Each row gives one of 11 crystals of three elements, with the formation energy, band gap, minimum optical phonon frequency and shear modulus calculated with optB88-vdW in CP2K.

```
crystal  structure  formation energy (eV/atom)  band gap (eV)  min. optical phonon at Γ (cm⁻¹)  shear modulus (GPa)
WMo3S8        Imm2                      -1.071            0.9                            27.20                   37
Hf2CN4       P-3m1                      -1.425            2.5                           115.24                   33
Pt2BrN       P-4m2                       0.364            0.0                            90.81                   27
TaReS4       P-6m2                      -0.940            0.0                            28.72                   26
La2WS6         R-3                      -1.579            0.0                          -158.96                   25
TaSnS4        P2/m                      -0.880            0.0                           -60.54                   25
AuSnAs          C2                      -0.020            0.0                            46.01                   23
CdPbAs2      I-42d                       0.003            0.0                            30.84                   17
LiInSe2      P-4m2                      -0.897            1.1                            66.01                   15
BaTiS3        P3m1                      -1.596            0.7                            85.30                   11
LiAgCl2        R3m                      -1.332            2.3                            32.56                    4
```

Of the crystals listed, WMo3S8 has the highest shear modulus, at 37 GPa, and LiAgCl2 the lowest, at 4 GPa. Across these crystals, the formation energy gives no clear guide to the shear modulus. For La2WS6 and BaTiS3, the formation energy is close, at -1.579 eV/atom and -1.596 eV/atom. The shear modulus, at 25 GPa and 11 GPa, is not. In the table of phonon frequencies, a negative value denotes an imaginary frequency. Such a mode shows that the structure is not stable in this form.